Distance to the site's neighbours, maximum atomic spin moment and maximum gap near the Fermi level of point defects in crystals that contain tin

The table lists distance to the site's neighbours, maximum atomic spin moment and maximum gap near the Fermi level for 7 point defects in crystals that contain tin, calculated with r2SCAN+D3(BJ) in VASP.

```
crystal  crystal structure                      defect  mean distance to neighbours (Å)  max. spin moment of an atom (μB)  max. gap near the Fermi level (eV)
BaSnF4              P4/nmm  In-doped, cell of 24 atoms                             2.19                             0.402                                1.63
MgSnO2                  Pm  Al-doped, cell of 24 atoms                             1.86                             0.190                                1.38
SnS2                  R-3m  Ir-doped, cell of 36 atoms                             2.39                             0.428                                1.19
Sn2SeS3                 Cm                    8.33% As                             2.71                             0.246                                0.70
Sn4SeS7                 Cm                    7.14% As                             2.72                             0.268                                0.59
PtSnS4                C2/m  As-doped, cell of 36 atoms                             2.54                             0.228                                0.53
SnSeS               P2_1/m   P-doped, cell of 24 atoms                             2.59                             0.285                                0.50
```

Maximum atomic spin moment and maximum gap near the Fermi level show no clear relation in this table. The maximum atomic spin moment is largest for Ir-doped SnS2 (0.428 μB) and smallest for Al-doped MgSnO2 (0.190 μB).